We calculated band gap, electron affinity and mean nearest-neighbour distance for 20 films with (11-20) faces with PBE, using VASP. The table gives the results.

| crystal | crystal structure | film | band gap (eV) | electron affinity (eV) | mean nearest-neighbour distance (Å) |
|---|---|---|---|---|---|
| K5BrCl4(11-20) | R-3m | 6.8 Å | 3.8 | 1.65 | 3.15 |
| MgBeO2(11-20) | P3m1 | 6.1 Å | 3.5 | 2.11 | 1.65 |
| BaYbPBr(11-20) | R3m | 8.9 Å | 1.2 | 2.20 | 2.88 |
| KInS2(11-20) | R-3m | 3.9 Å | 2.6 | 2.72 | 2.69 |
| NaYbS2(11-20) | R-3m | 3.9 Å | 3.0 | 2.73 | 2.59 |
| Li2ZnCdP2(11-20) | R3m | 8.4 Å | 1.1 | 3.12 | 2.48 |
| Zn2TeSe(11-20) | R3m | 4.2 Å | 2.4 | 3.27 | 2.46 |
| AgSbTeSe(11-20) | P3m1 | 4.2 Å | 1.7 | 3.38 | 2.64 |
| ZnTe(11-20) | wurtzite | 8.7 Å | 2.0 | 3.41 | 2.62 |
| MgCdTe2(11-20) | R3m | 9.3 Å | 1.9 | 3.73 | 2.79 |
| GaInAsN(11-20) | R3m | 3.8 Å | 1.6 | 3.74 | 2.06 |
| Ga4As3P(11-20) | R3m | 8.0 Å | 1.1 | 3.93 | 2.43 |
| GaAlP2(11-20) | P3m1 | 11.7 Å | 1.5 | 4.05 | 2.35 |
| In5As4P(11-20) | R3m | 8.7 Å | 0.9 | 4.11 | 2.63 |
| Zn2CdSe3(11-20) | P3m1 | 8.3 Å | 1.6 | 4.12 | 2.47 |
| AlInBi2(11-20) | R-3m | 4.3 Å | 0.2 | 4.15 | 2.83 |
| Al4SbAs2P(11-20) | – | 8 Å, Sb at the surface | 1.0 | 4.20 | 2.45 |
| GaInSb2(11-20) | P3m1 | 6.8 Å | 0.6 | 4.33 | 2.73 |
| Cd2AsCl(11-20) | P3m1 | 9.0 Å | 0.8 | 4.36 | 2.59 |
| AlInP2(11-20) | R3m | 6.1 Å | 0.7 | 4.78 | 2.40 |

The electron affinity varies without clear regard to the mean nearest-neighbour distance.